## Calculated lattice parameter a, Fermi velocity and density of crystals of space group Pm

Using VASP 6.6.1 and PBEsol, we obtained the lattice parameter a, Fermi velocity and density of 8 crystals of space group Pm, listed in the table that follows. We include the mean atomic mass for reference. It is obtained from the formula, not computed.

| crystal | a (Å) | mean atomic mass (u) | mean Fermi velocity (×10⁵ m/s) | density (g/cm³) |
|---|---|---|---|---|
| Pb3Sb | 3.299 | 185.8 | 8.632 | 10.469 |
| Zr2CoCu | 3.289 | 76.2 | 2.294 | 7.712 |
| In2CuSn | 3.166 | 103.0 | 8.915 | 7.931 |
| ZrNbNi2 | 3.164 | 75.4 | 1.890 | 8.267 |
| ZrTiNi2 | 3.095 | 64.1 | 2.310 | 7.196 |
| ScNbNi2 | 2.990 | 63.8 | 2.055 | 7.190 |
| Ti2CoCu | 2.785 | 54.6 | 2.300 | 6.859 |
| Nb2CoCu | 2.720 | 77.1 | 2.762 | 9.130 |

In2CuSn has the highest Fermi velocity in the table, at 8.915 ×10⁵ m/s, and ZrNbNi2 has the lowest Fermi velocity, at 1.890 ×10⁵ m/s. Broadly, where the mean atomic mass is higher, the Fermi velocity is higher too. Compare ZrNbNi2 and Ti2CoCu. ZrNbNi2 has the higher mean atomic mass, 75.4 u against 54.6 u, yet the Fermi velocity of ZrNbNi2, at 1.890 ×10⁵ m/s, is lower than the 2.300 ×10⁵ m/s of Ti2CoCu. Another case runs against the tendency as well. Although the mean atomic mass of Zr2CoCu (76.2 u) is higher than that of ZrTiNi2 (64.1 u), the Fermi velocity of Zr2CoCu is lower than that of ZrTiNi2, with 2.294 ×10⁵ m/s against 2.310 ×10⁵ m/s. Splitting the table, we find a mean Fermi velocity of 2.085 ×10⁵ m/s for the 3 crystals that contain nickel and of 4.981 ×10⁵ m/s for all others.